Calculated values of mean nearest-neighbour distance, density and formation energy: crystals that contain niobium

Listed here are 7 crystals that contain niobium together with their mean nearest-neighbour distance, density and formation energy, as calculated in GPAW at the PBE+D3(BJ) level. Mean atomic masses are taken from the chemical formula rather than from the calculations.

```
crystal    structure  mean nearest-neighbour distance (Å)  density (g/cm³)  mean atomic mass (u)  formation energy (eV/atom)
NbCl5         P2_1/c                                 2.29             2.68                  45.0                       -1.34
NbWSn2S8          Cm                                 2.44             5.22                  64.2                       -0.53
Nb3VSe4S4      P-3m1                                 2.49             5.63                  64.5                       -0.96
NbReSeS3        P3m1                                 2.44             6.83                  75.7                       -0.72
Nb4Se7S         P3m1                                 2.57             6.51                  79.7                       -0.91
Nb2Te2SeS       P3m1                                 2.61             6.73                  92.0                       -0.72
NbBiBr          P3m1                                 2.78             8.74                 127.3                       -0.33
```

- The mean atomic mass and the density tend to go up and down together across the table.
- NbReSeS3 and Nb4Se7S run against this trend. The density of NbReSeS3 is higher (6.83 g/cm³ versus 6.51 g/cm³), while its mean atomic mass is lower (75.7 u versus 79.7 u).
- The volume per atom of Nb4Se7S is 20.3 Å³, compared with 18.4 Å³ for NbReSeS3. Since density is mean atomic mass divided by volume per atom, this is why Nb4Se7S is the less dense crystal even though its atoms are heavier.
- In terms of density, NbBiBr comes top with 8.74 g/cm³ and NbCl5 bottom with 2.68 g/cm³.

Some of the crystals here exist only on paper, and calculations of this sort cannot show which of them can be made.